The table below lists the maximum shift of a host atom and maximum gap near the Fermi level of 12 point defects in crystals that contain strontium, all calculated with PBE in Quantum ESPRESSO.

```
crystal      crystal structure                                      defect  max. shift of a host atom (Å)  max. gap near the Fermi level (eV)
Sr2PdO3                   Immm           Sr interstitial, cell of 31 atoms                           0.68                               0.396
SrLi2Nb2O7                Cmcm                Nb vacancy, cell of 23 atoms                           0.47                               0.651
SrSnO3        cubic perovskite           Li interstitial, cell of 41 atoms                           0.38                               1.027
Cs2SrV4O12              P4/mmm                 V vacancy, cell of 37 atoms                           0.77                               1.228
SrSb2O6                  P-31m           Sr interstitial, cell of 28 atoms                           0.41                               1.648
BaSrTi2O6               P4/mmm            H interstitial, cell of 31 atoms                           0.68                               2.030
SrTiO3        cubic perovskite                 O vacancy, cell of 39 atoms                           0.09                               2.068
Sr5ZrTi4O15               R-3m  Ti vacancy (site 2 of 2), cell of 24 atoms                           0.22                               2.322
Sr2Ta2O7                 Fd-3m                Sr vacancy, cell of 43 atoms                           0.13                               2.484
Sr2ScNbO6                 I4/m   O vacancy (6-fold site), cell of 29 atoms                           0.05                               2.507
SrO                  rock salt                Sr vacancy, cell of 31 atoms                           0.20                               3.555
BaSrF4                    R-3m         Sr-on-Ba antisite, cell of 24 atoms                           0.09                               6.368
```

The largest maximum shift of a host atom in the table belongs to the V vacancy in Cs2SrV4O12 (0.77 Å), the smallest to the O vacancy in Sr2ScNbO6 (0.05 Å). Crystals with a larger maximum gap near the Fermi level tend to have a smaller maximum shift of a host atom, though the rule is not without exceptions.

Compare the H interstitial in BaSrTi2O6 with the Li interstitial in SrSnO3. The maximum gap near the Fermi level is 2.030 eV for the H interstitial in BaSrTi2O6 and 1.027 eV for the Li interstitial in SrSnO3, so that of the H interstitial in BaSrTi2O6 is larger. Even so, the maximum shift of a host atom of the H interstitial in BaSrTi2O6, 0.68 Å, is larger than that of the Li interstitial in SrSnO3, 0.38 Å. For the H interstitial in BaSrTi2O6 the maximum gap near the Fermi level is 2.030 eV, for the O vacancy in SrTiO3 it is 2.068 eV, hardly different. The maximum shift of a host atom of the two, 0.68 Å and 0.09 Å, differs clearly.